## Survey of crystals that contain titanium: density and mean nearest-neighbour distance

For 12 crystals that contain titanium, the density and mean nearest-neighbour distance were calculated with SevenNet-l3i5, using SevenNet. The table collects the results. Unlike the other columns, the mean atomic mass comes from the chemical formula, not from the calculations.

```
crystal             density (g/cm³)  mean nearest-neighbour distance (Å)  mean atomic mass (u)
TiTaNb2Cu4 (P4mm)               9.2                               2.6383                 83.60
ZrTi3Se8 (C222)                 5.2                               2.5529                 72.22
Ti2Sn (P6_3/mmc)                6.5                               2.7689                 71.48
TiTaN2 (P3m1)                   8.4                               1.9744                 64.21
TiCo (P4/nmm)                   6.5                               2.4567                 53.40
HfTiMo2O8 (P2/m)                6.4                               2.0125                 45.52
HfTi2V2N5 (Immm)                7.5                               2.0856                 44.61
La2MgTiO6 (P4/mmm)              6.1                               2.0899                 44.60
Ti5Si3 (P6_3/mcm)               4.3                               2.5640                 40.45
Ti3NbC4 (P-43m)                 4.4                               2.0601                 35.57
ZrTiH2 (Pm)                     5.0                               1.9168                 35.28
Ti3SnO8 (P3m1)                  2.1                               1.8195                 32.53
```

The mean nearest-neighbour distance and the mean atomic mass tend to rise together: a larger mean nearest-neighbour distance usually comes with a higher mean atomic mass. Compare Ti5Si3 with TiTaN2: a larger mean nearest-neighbour distance for Ti5Si3 (2.5640 Å against 1.9744 Å) comes with a lower mean atomic mass (40.45 u against 64.21 u). For ZrTi3Se8 and Ti5Si3, the mean nearest-neighbour distances almost match at 2.5529 Å and 2.5640 Å, yet the mean atomic masses are clearly apart, 72.22 u against 40.45 u. The largest mean nearest-neighbour distance belongs to Ti2Sn (2.7689 Å), the smallest mean nearest-neighbour distance to Ti3SnO8 (1.8195 Å).